### Table of band gap and bulk modulus for crystals with the antifluorite structure

Here are band gap and bulk modulus for 8 crystals with the antifluorite structure. The calculations used HSE06+D3(BJ) and were carried out in the unnamed code. The column of mean atomic mass comes from the chemical formula alone.

| crystal | band gap (eV) | bulk modulus (GPa) | mean atomic mass (u) |
|---|---|---|---|
| Li2O | 6.8 | 101 | 9.96 |
| Na2O | 3.8 | 61 | 20.66 |
| Na2S | 3.8 | 36 | 26.01 |
| K2S | 3.5 | 23 | 36.75 |
| K2Te | 3.1 | 17 | 68.60 |
| Rb2S | 3.1 | 20 | 67.67 |
| Li2Te | 3.0 | 33 | 47.16 |
| Be2C | 1.9 | 224 | 10.01 |

Crystals with a higher mean atomic mass mostly have a lower bulk modulus. Compare Li2Te with K2S. The mean atomic mass of Li2Te, 47.16 u, is higher than the 36.75 u of K2S. The bulk modulus of Li2Te, 33 GPa, is higher than the 23 GPa of K2S. This goes against the tendency.